## Crystals of two elements, computed minimum direct gap and mean nearest-neighbour distance

7 crystals of two elements are listed below with their minimum direct gap and mean nearest-neighbour distance. All values were calculated with PBE in GPAW 26.7.0.

\begin{tabular}{lrr}
\hline
crystal & minimum direct gap (eV) & mean nearest-neighbour distance (Å) \\
\hline
K3Sb (Fm-3m) & 0.702 & 3.696 \\
BaCl2 (P-62m) & 4.592 & 3.178 \\
Si5Ge (P2/m) & 0.671 & 2.378 \\
Si3P4 (P6\_3) & 0.619 & 2.258 \\
Sn2O3 (P2\_1/c) & 1.458 & 2.101 \\
GeO2 (C222\_1) & 3.139 & 1.768 \\
GeC3 (P-4m2) & 1.350 & 1.731 \\
\hline
\end{tabular}

For BaCl2 the minimum direct gap is 4.592 eV, the largest minimum direct gap listed. For Si3P4 it is 0.619 eV, the smallest minimum direct gap listed. The mean nearest-neighbour distance and the minimum direct gap show no consistent connection here.